## Table of formation energy and elastic constant C44 for crystals of two elements

Calculated values of formation energy and elastic constant C44 are given for 8 crystals of two elements. All calculations were carried out in the unnamed code at the PBEsol level.

| crystal | formation energy (eV/atom) | C44 (GPa) |
|---|---|---|
| InAu2 (I4/mcm) | -0.13 | 25.66 |
| Co3Rh (Cu3Au type) | 0.07 | 163.39 |
| CaCu2 (I4/mmm) | 0.04 | 29.35 |
| LiFe3 (Cu3Au type) | 0.27 | 119.57 |
| HfO2 (fluorite) | -3.49 | 69.76 |
| NiPd (P4/mmm) | 0.04 | 123.45 |
| TiRh7 (Fm-3m) | -0.34 | 206.25 |
| Ni2Ir7 (P-31m) | 0.04 | 166.60 |

The formation energies range from -3.49 eV/atom for HfO2 to 0.27 eV/atom for LiFe3. Within this set, the elastic constant C44 cannot be inferred from the formation energy in any clear way.